The following table reports the band gap and mean nearest-neighbour distance of 7 single layers that contain chlorine. All values were computed at the optB88-vdW level with CP2K 2026.2.

```
crystal     band gap (eV)  mean nearest-neighbour distance (Å)
AlCl3                 5.5                               2.3379
BaSnPCl               1.2                               2.9214
Bi4BrCl3O4            2.5                               2.6206
ScCuAsCl              0.0                               2.4958
ZrNCl                 1.9                               2.3522
PbCl2                 3.1                               2.9530
HfNCl                 2.3                               2.2726
```

Of all entries, AlCl3 shows the largest band gap, 5.5 eV, and ScCuAsCl the smallest, 0.0 eV. In the present data, the mean nearest-neighbour distance gives no reliable indication of the band gap.